**Exercise: comparing effective hole mass and minimum optical phonon frequency across crystals of space group P-3m1 that contain carbon**

Let us work through a set of 7 crystals of space group P-3m1 that contain carbon. Their effective hole mass and minimum optical phonon frequency were calculated with VASP 6.6.1 at the PBEsol level and are listed below.

\begin{tabular}{lrr}
\hline
crystal & hole mass (mₑ) & min. optical phonon at Γ (cm⁻¹) \\
\hline
MgAl2C2 & 0.61 & 220.66 \\
CaAl2C2 & 0.47 & 199.99 \\
Ti2CN4 & 1.01 & 164.42 \\
SrAl2C2 & 0.45 & 142.98 \\
Na2PdC2 & 0.74 & 87.27 \\
Cs2PdC2 & 0.58 & 26.11 \\
BeAl2C2 & 0.51 & -169.71 \\
\hline
\end{tabular}

If we sort the crystals by effective hole mass, the minimum optical phonon frequency values come out in no recognisable order. Of all the crystals listed, MgAl2C2 has the highest minimum optical phonon frequency, 220.66 cm⁻¹, while BeAl2C2 has the lowest, −169.71 cm⁻¹. Before going on, check the phonon frequencies for negative values. A negative value here means the frequency is imaginary, and that in turn means the structure is not stable in this form.